# Values of band gap, electron affinity and ionisation energy for a set of films with (001) faces

We look at 7 films with (001) faces in this table. The columns hold the band gap, electron affinity and ionisation energy. Every value was calculated with SIESTA 5.4.2 using vdW-DF-cx. The structures used here were not relaxed with the same method. They had been relaxed with PBE first.

| crystal | crystal structure | film | band gap (eV) | electron affinity (eV) | ionisation energy (eV) |
|---|---|---|---|---|---|
| Zr5Se2O8(001) | – | 14 Å, Se at the surface | 1.6 | 4.60 | 6.17 |
| Zr5S2O8(001) | – | 14 Å, S at the surface | 2.1 | 4.58 | 6.63 |
| ScAl2InO6(001) | P2_1/c | 5.1 Å | 2.2 | 4.38 | 6.54 |
| SiGeO4(001) | P2_1/c | 4.7 Å | 4.1 | 4.00 | 8.09 |
| Si(001) | diamond | 13.7 Å, H-capped | 1.0 | 3.96 | 4.97 |
| Si2Ge(001) | C2/m | 11.5 Å, H-capped | 0.9 | 3.62 | 4.56 |
| ZrO2(001) | – | 14 Å, O at the surface | 2.9 | 2.71 | 5.65 |

Which crystal has the highest ionisation energy? It is SiGeO4(001), at 8.09 eV. The lowest belongs to Si2Ge(001), at 4.56 eV. Now compare band gap and ionisation energy. Crystals with a larger band gap mostly have a higher ionisation energy as well. This is a tendency, not a strict rule. Here is a case that breaks the rule. ZrO2(001) has a band gap of 2.9 eV, Zr5S2O8(001) one of 2.1 eV. So the band gap is larger for ZrO2(001). Its ionisation energy is 5.65 eV, though, and that is lower than 6.63 eV for Zr5S2O8(001).